For 9 crystals of space group Ima2, the density and volume per atom were computed with SevenNet-0 using SevenNet 0.13.0, and the results are collected in the following table. Unlike the other columns, the mean atomic mass is obtained directly from the composition.

```
crystal,density (g/cm³),volume per atom (Å³),mean atomic mass (u)
FeNiB,7.8,8.85,41.8
FeSiGe,6.5,13.41,52.2
Ca2Sc2O5,3.3,13.97,27.8
WSnSeS3,5.6,23.56,79.6
Al2SbP,3.5,24.81,51.7
HfSiO4,2.9,25.47,45.1
Al2SbAs,3.9,26.59,62.7
Cd2SeS,5.0,28.08,84.0
HgSnTeSe,7.3,29.97,131.5
```

The smallest volume per atom was calculated for FeNiB, 8.85 Å³, whereas HgSnTeSe reaches the largest volume per atom in the set, 29.97 Å³. A broad positive relation between mean atomic mass and volume per atom is observed: a higher mean atomic mass mostly goes with a larger volume per atom. This does not hold for FeSiGe compared with HfSiO4. With a higher mean atomic mass, 52.2 u versus 45.1 u, FeSiGe nonetheless has a smaller volume per atom, 13.41 Å³ versus 25.47 Å³. A comparison of FeSiGe and Al2SbP shows that a similar mean atomic mass (52.2 u, 51.7 u) does not imply a similar volume per atom (13.41 Å³, 24.81 Å³).